For 7 crystals that contain phosphorus, the shear modulus and density of states near the Fermi level were calculated with PBE using VASP, and the results are collected in the following table.

| crystal | shear modulus (GPa) | DOS within 0.2 eV of the Fermi level (states/eV per atom) |
|---|---|---|
| Mo2AsP (Pmn2_1) | 97.3 | 0.6 |
| ZrIrP2 (P4/nmm) | 45.2 | 0.4 |
| ZnSnPF (P4/mmm) | 19.2 | 0.4 |
| Nb2BP (P6_3/mmc) | 139.1 | 0.3 |
| Ga2InSbP2 (P3m1) | 33.1 | 0.1 |
| B4AsPN2 (P3m1) | 134.7 | 0.1 |
| Al4Bi2SbP (P3m1) | 25.2 | 0.1 |

Among the crystals in the table, Nb2BP has the highest shear modulus, at 139.1 GPa, and ZnSnPF the lowest, at 19.2 GPa. In this table, the density of states near the Fermi level and the shear modulus show no clear relation to each other.